For 13 point defects in crystals that contain tin I calculated the maximum shift of a host atom, maximum gap near the Fermi level and defect formation energy with PBEsol, using VASP 6.6.1, and the following table sets out the results.

| crystal | crystal structure | defect | max. shift of a host atom (Å) | max. gap near the Fermi level (eV) | defect formation energy (eV) |
|---|---|---|---|---|---|
| Si3Ge2SnN8 | C2 | Si-on-Ge antisite, cell of 28 atoms | 0.10 | 2.357 | -2.25 |
| SnO2 | I4/m | Li interstitial, cell of 37 atoms | 0.12 | 1.837 | -2.20 |
| Cu2ZnSnS4 | I-4 | Zn-on-Sn antisite, cell of 32 atoms | 0.11 | 0.344 | 0.06 |
| TiSn3SeS7 | Cm | S interstitial, cell of 25 atoms | 1.08 | 0.250 | 0.37 |
| Mg2SnO4 | spinel | H interstitial, cell of 29 atoms | 0.27 | 1.876 | 1.13 |
| K5SnAs3 | P2_1/c | As vacancy (6-fold site), cell of 35 atoms | 0.35 | 0.287 | 1.48 |
| Si2GeSn3N8 | Pm | N vacancy (site 6 of 8), cell of 27 atoms | 0.79 | 1.168 | 1.52 |
| SnSeS | R3m | Se-on-Sn antisite (site 2 of 2), cell of 24 atoms | 0.06 | 0.431 | 1.71 |
| Si2Ge3SnN8 | C2 | Ge-on-Si antisite, cell of 28 atoms | 0.10 | 1.863 | 2.46 |
| Si7Sn | I-42m | Sn vacancy, cell of 31 atoms | 0.70 | 0.730 | 2.79 |
| Sc4SnO8 | C2/m | O vacancy (next to 1 Sc and 2 Sn), cell of 25 atoms | 0.29 | 1.663 | 4.69 |
| Zn2SnO4 | spinel | Zn vacancy, cell of 27 atoms | 0.25 | 0.434 | 5.65 |
| Si4SnC5 | I-4 | Si vacancy, cell of 29 atoms | 0.23 | 0.555 | 8.11 |

A plot of maximum shift of a host atom against defect formation energy for these crystals would show no clear trend. Of the crystals in the table, the Si vacancy in Si4SnC5 has the highest defect formation energy (8.11 eV) and the Si-on-Ge antisite in Si3Ge2SnN8 the lowest (-2.25 eV). Every defect considered is neutral, and I measure its energy against the pure elements as the source and sink of atoms.